### Volume per atom and transverse speed of sound of crystals of space group P1

This data set contains 10 crystals of space group P1. For each, LAMMPS 22 Jul 2025 with rigid-ion Morse provides the calculated volume per atom and transverse speed of sound.

| crystal | volume per atom (Å³) | transverse speed of sound (km/s) |
|---|---|---|
| Ba4SiGe3O12 | 17.34 | 1.9 |
| Ba4Si3GeO12 | 16.76 | 2.1 |
| MgZn3Si2Ge2O12 | 11.79 | 3.0 |
| TiSiSnO6 | 15.22 | 3.1 |
| Mg4SiGe2SnO12 | 11.22 | 3.5 |
| Li2Al2SiGe3O12 | 10.62 | 3.6 |
| Li4Si3GeO10 | 11.94 | 3.9 |
| Li2Sc2SiGe3O12 | 12.03 | 3.9 |
| CaMgGe4O10 | 11.25 | 3.9 |
| Li2Al2Si3GeO12 | 10.04 | 4.3 |

At 17.34 Å³, the volume per atom of Ba4SiGe3O12 is the largest in the table. Li2Al2Si3GeO12 sits at the other end with 10.04 Å³. As a rule, though not without exceptions, the transverse speed of sound is lower where the volume per atom is larger. Compare Li4Si3GeO10 with Mg4SiGe2SnO12: Li4Si3GeO10 has a larger volume per atom (11.94 Å³ against 11.22 Å³), and still its transverse speed of sound is higher (3.9 km/s against 3.5 km/s). For the 4 crystals that contain lithium, the volume per atom averages 11.16 Å³, compared with 13.93 Å³ for the rest.